### Crystals of four elements: longitudinal speed of sound and elastic constant C13

The table lists longitudinal speed of sound and elastic constant C13 for 15 crystals of four elements. All values were calculated with PET-OMat-S in UPET 0.3.1.

```
crystal	structure	longitudinal speed of sound (km/s)	C13 (GPa)
CdSnTeSe	P3m1	2.720	13
Mn3GaFe3Bi	P-6m2	3.576	19
GaTlSeS	P4/mmm	3.170	33
LaFeSO2	P4/mmm	5.864	41
LiPbBO4	I-4	4.532	54
NiAgAsCl	R3m	3.555	54
Li2MgMnPd4	R-3m	4.327	56
TiCrAlC	P6_3mc	7.855	86
NbNiWSi6	I4mm	6.446	86
NbCrAlC	P-6m2	7.088	99
Ti6CrGeC4	P-6m2	7.985	114
TiAlCoCu	P4mm	5.863	121
NbCr2MoN2	P4mm	7.673	144
CoPtRuSi6	P3m1	5.651	144
ZrHf4NbN6	P3m1	6.074	186
```

For longitudinal speed of sound, the top value is 7.985 km/s, for Ti6CrGeC4. The bottom value is 2.720 km/s, for CdSnTeSe. The longitudinal speed of sound follows the elastic constant C13 in most cases. A higher elastic constant C13 tends to mean a higher longitudinal speed of sound. CoPtRuSi6 goes against this: its elastic constant C13 is higher than that of TiCrAlC (144 GPa against 86 GPa), yet its longitudinal speed of sound is lower (5.651 km/s against 7.855 km/s). Split the table by whether the crystals contain chromium. The 4 that do have a mean longitudinal speed of sound of 7.650 km/s. The others average 4.707 km/s.